The elastic constant C44, minimum optical phonon frequency and Debye temperature of crystals that contain molybdenum from calculation

For each of 14 crystals that contain molybdenum, we calculated the elastic constant C44, minimum optical phonon frequency and Debye temperature with PET-OMat-S, using UPET, and the results are collected in the table below.

```
crystal     structure  C44 (GPa)  min. optical phonon at Γ (cm⁻¹)  elastic Debye temperature (K)
RuMoN2           R-3m        138                             -319                            506
Tl2MoO6         P-31m         50                               26                            360
Ag6MoSiO8          R3         15                               44                            187
W4MoN5          P-6m2         88                               48                            466
ZrMoTe8          P422         12                               65                            179
Ti2Al12WMo     P4/mmm         91                               72                            543
ZrHf2MoN4        P3m1        112                               73                            492
Li2MoGeO6         R-3        112                               81                            721
Ta5Mo3            R32         97                               83                            302
VMoAs2           P3m1        153                              101                            462
Ta2Co9Mo         R-3m        104                              103                            463
Ta2CrMoP4        P3m1        173                              105                            492
Ti2AlMo        P4/mmm         54                              164                            419
MoP           WC type        176                              371                            596
```

The elastic constant C44 follows the Debye temperature fairly well here. In most pairs of crystals, the one with the higher Debye temperature also has the higher elastic constant C44. Look at Ti2Al12WMo and VMoAs2 to see that the rule is not strict: Ti2Al12WMo has a higher Debye temperature (543 K against 462 K), but a lower elastic constant C44 (91 GPa against 153 GPa). At one end of the range is Li2MoGeO6, whose Debye temperature is highest in the table at 721 K, and at the other end is ZrMoTe8, whose Debye temperature is lowest, at 179 K.

A negative value in the phonon table should not be read as a real frequency below zero. It stands for an imaginary frequency, and that is a sign that the structure is unstable in this form. Whether all of these crystals can be made is not something these calculations can answer. Some of them exist only on paper.